Crystals of four elements: formation energy, band gap and density

Here we collect 9 crystals of four elements. For each, the formation energy, band gap and density were calculated with r2SCAN, using VASP.

| crystal | structure | formation energy (eV/atom) | band gap (eV) | density (g/cm³) |
|---|---|---|---|---|
| Na2AgSbBr6 | Fm-3m | −1.036 | 1.0 | 3.7 |
| Y4Sb2AsP | P2/m | −1.605 | 0.0 | 5.5 |
| SrTiRu2O6 | P4/mmm | −1.619 | 0.0 | 6.2 |
| HfSi3Ge2C2 | Cmm2 | 0.148 | 0.0 | 5.6 |
| Zn3HgTeSe3 | Cm | −0.600 | 0.9 | 6.1 |
| KPb2PCl2 | P-6m2 | −1.075 | 0.5 | 5.3 |
| K2Mg2SbAs | Imma | −0.789 | 1.8 | 3.0 |
| Zn7Hg2Te6S3 | Cm | −0.522 | 0.4 | 5.9 |
| ZrCo6Si2Ge4 | P-6m2 | −0.310 | 0.0 | 8.1 |

For the density, the two extremes are ZrCo6Si2Ge4, at 8.1 g/cm³, and K2Mg2SbAs, at 3.0 g/cm³. There is a general tendency for the density to be lower in crystals whose band gap is larger.

Compare Zn3HgTeSe3 with Y4Sb2AsP. Although the band gap of Zn3HgTeSe3 (0.9 eV) is larger than that of Y4Sb2AsP (0.0 eV), the density of Zn3HgTeSe3 (6.1 g/cm³) is higher than that of Y4Sb2AsP (5.5 g/cm³). The mean density is 4.1 g/cm³ among the 3 crystals that contain antimony and 6.2 g/cm³ among the rest.